Formation energies: calculated values for crystals that contain silicon

This table gives calculated values of the formation energies for 10 crystals that contain silicon, obtained with rev-vdW-DF2 in VASP 6.6.1. The mean atomic masses are determined by the formulas, not by the calculations.

```
crystal             formation energy (eV/atom)  mean atomic mass (u)
Si5Ge3Sn2C4 (R3m)                        0.361                  46.0
CdSiAsBr (P3m1)                          0.089                  73.8
Zr2Si4Ge3C3 (P3m1)                       0.110                  45.7
SiSnP2 (R3m)                            −0.009                  52.2
SiGe3S8 (I-42m)                         −0.475                  41.9
CdSiAsF (P3m1)                          −0.488                  58.6
CdSiAsCl (P3m1)                         −0.009                  62.7
Si6GeC7 (R3m)                            0.634                  23.2
Si3Ge3Sn2 (P3m1)                         0.119                  67.4
CdSiAsI (P3m1)                           0.225                  85.6
```

Si6GeC7 has the highest formation energy in the table (0.634 eV/atom). The lowest formation energy is found for CdSiAsF (−0.488 eV/atom). Here the formation energy and the mean atomic mass do not vary together in any recognizable way. The 3 crystals that contain carbon have a mean formation energy of 0.368 eV/atom. For the others the mean is −0.078 eV/atom.